### Calculated mean nearest-neighbour distance, minimum direct gap, energy above the bulk and layer spacing for sheets that contain selenium

In this exercise we look at 14 sheets that contain selenium. Their mean nearest-neighbour distance, minimum direct gap, energy above the bulk and layer spacing were calculated with r2SCAN+D3(BJ)-ATM, using the unnamed plane-wave code, and are listed in the table.

```
crystal           form  mean nearest-neighbour distance (Å)  minimum direct gap (eV)  energy above the bulk (J/m²)  layer spacing (Å)
Bi2Sb2Te3Se3  3 layers                               2.9118                     0.58                           0.3             10.180
Sn4Se7S       2 layers                               2.6744                     1.11                           0.3              6.251
ZrHf2Se6      3 layers                               2.6722                     1.57                           0.3              6.245
InSe          3 layers                               2.6452                     1.30                           0.2              8.508
Sn4Se5S3      2 layers                               2.6346                     1.20                           0.3              6.199
Sn2SeS3       2 layers                               2.5924                     1.42                           0.2              6.098
MoTeSe        3 layers                               2.5904                     1.28                           0.3              7.027
WMoSe4        5 layers                               2.5264                     1.42                           0.3              6.598
Ga2TeSe       2 layers                               2.4975                     1.37                           0.2              8.320
Al2GaInTeSe3  4 layers                               2.4910                     1.29                           0.2              8.439
WSeS          2 layers                               2.4470                     1.78                           0.3              6.545
GaSe          2 layers                               2.4449                     2.09                           0.2              8.093
MoSeS         3 layers                               2.4410                     1.62                           0.3              6.476
W2SeS3        2 layers                               2.4243                     1.79                           0.3              6.495
```

In most cases, a crystal with a larger mean nearest-neighbour distance has a smaller minimum direct gap. Compare ZrHf2Se6 with Al2GaInTeSe3. The mean nearest-neighbour distance of ZrHf2Se6 is larger (2.6722 Å against 2.4910 Å), while its minimum direct gap is larger (1.57 eV against 1.29 eV).